**Young's modulus, formation energy, elastic constant C33 and maximum zone-centre phonon frequency without LO shift of crystals of space group I-4m2 from calculation**

This table gives the Young's modulus, formation energy, elastic constant C33 and maximum zone-centre phonon frequency without LO shift of 11 crystals of space group I-4m2. Every value was computed with PET-OMat-S using UPET.

```
crystal,Young's modulus (GPa),formation energy (eV/atom),C33 (GPa),"max. phonon at Γ, no LO shift (cm⁻¹)"
Si4PbC5,337.4,0.1875,314.04,848.18
ZrNiRuSi2,207.9,-0.7744,293.59,488.67
CoNi2Cu,202.9,0.0742,240.65,278.00
TiSi2C3,187.3,-0.1166,312.16,792.46
LuMnCoSi2,168.5,-0.6953,165.86,405.52
Ni3Pt3Si2Ge,134.3,-0.4735,203.49,404.37
LaCoAgGe2,119.1,-0.4148,135.70,218.10
Al3Sb2As,78.7,-0.2332,82.22,342.73
Ga2InSbAs2,72.4,-0.2147,75.78,226.02
Zn4CdSe3S2,67.3,-0.7143,80.38,296.98
GaIn5Pt3,63.0,-0.4854,117.06,157.82
```

Crystals with a higher maximum zone-centre phonon frequency without LO shift mostly have a higher Young's modulus as well, though not without exceptions. For Ni3Pt3Si2Ge (maximum zone-centre phonon frequency without LO shift 404.37 cm⁻¹, Young's modulus 134.3 GPa) and CoNi2Cu (maximum zone-centre phonon frequency without LO shift 278.00 cm⁻¹, Young's modulus 202.9 GPa), the tendency fails: the higher maximum zone-centre phonon frequency without LO shift belongs to Ni3Pt3Si2Ge, yet its Young's modulus is lower. Among all entries, Si4PbC5 shows the highest maximum zone-centre phonon frequency without LO shift (848.18 cm⁻¹) and GaIn5Pt3 the lowest (157.82 cm⁻¹).